Calculated values (r2SCANh, VASP 6.6.1) of the band gaps are tabulated for 9 crystals that contain palladium. The calculations used structures previously relaxed with r2SCAN. The mean atomic mass requires no calculation beyond the formula.

\begin{tabular}{lrr}
\hline
crystal & band gap (eV) & mean atomic mass (u) \\
\hline
Nb2Pd3S8 (Pbam) & 1.400 & 58.58 \\
ScPdP (half-Heusler) & 1.057 & 60.78 \\
ScPdAs (half-Heusler) & 0.915 & 75.43 \\
Nb2Pd3Se8 (Pbam) & 1.149 & 87.45 \\
TiPdSn (half-Heusler) & 0.970 & 91.00 \\
ScPdSb (half-Heusler) & 0.650 & 91.05 \\
ZrTi3Pd4Sn4 (P-43m) & 0.962 & 94.61 \\
ZrPdSn (half-Heusler) & 0.947 & 105.45 \\
Nb2Pd3Te8 (Pbam) & 0.626 & 117.37 \\
\hline
\end{tabular}

Band gap: maximum for Nb2Pd3S8 (1.400 eV), minimum for Nb2Pd3Te8 (0.626 eV). The mean atomic mass and the band gap tend to move in opposite directions.

Against the tendency, the band gap of TiPdSn is larger than that of ScPdAs (0.970 eV against 0.915 eV), although TiPdSn has the higher mean atomic mass (91.00 u against 75.43 u). In the series Nb2Pd3S8 1.400 eV, Nb2Pd3Se8 1.149 eV, Nb2Pd3Te8 0.626 eV, one element is replaced by the next one down its group, and the band gap falls at each step.